## Computed density of states near the Fermi level, maximum atomic spin moment and degree of spin polarisation near the Fermi level of crystals that contain cobalt

I ran r2SCAN calculations in VASP for 12 crystals that contain cobalt, and the table gives the resulting density of states near the Fermi level, maximum atomic spin moment and degree of spin polarisation near the Fermi level.

| crystal | structure | DOS within 0.2 eV of the Fermi level (states/eV per atom) | max. spin moment of an atom (μB) | degree of spin polarisation (%) |
|---|---|---|---|---|
| Al3Co2Ir | P4/mmm | 0.27 | 0.45 | 43.2 |
| Al5CoCu3 | P2/m | 0.31 | 1.65 | 16.2 |
| CoCu8 | I4/mmm | 0.32 | 1.84 | 9.8 |
| MnFe4Co3 | Cmmm | 0.44 | 3.21 | 34.3 |
| Ti2Al5Co | P4/mmm | 0.46 | 1.44 | 29.8 |
| CoAg | R-3m | 0.50 | 1.99 | 50.0 |
| Al2Co3Ni2Cu3 | Pm | 0.67 | 2.03 | 51.1 |
| CoW | R-3m | 0.79 | 1.69 | 10.0 |
| Co2Ni | Cm | 0.82 | 1.89 | 69.7 |
| FeCo4Ni4 | I4/mmm | 0.98 | 2.95 | 72.3 |
| CoNiPt2 | P3m1 | 0.98 | 2.12 | 62.7 |
| ScCo5 | P6/mmm | 1.11 | 1.81 | 70.5 |

Crystals with a higher density of states near the Fermi level tend to have a higher degree of spin polarisation near the Fermi level as well, although the trend is not strict. This does not hold for CoW and Al3Co2Ir. Although the density of states near the Fermi level of CoW is higher (0.79 states/eV per atom compared with 0.27 states/eV per atom), its degree of spin polarisation near the Fermi level is lower (10.0 % compared with 43.2 %).

The highest density of states near the Fermi level in the table belongs to ScCo5 (1.11 states/eV per atom), and the lowest to Al3Co2Ir (0.27 states/eV per atom). A mean density of states near the Fermi level of 0.86 states/eV per atom is found for the 4 crystals that contain nickel, compared with 0.53 states/eV per atom for the remainder.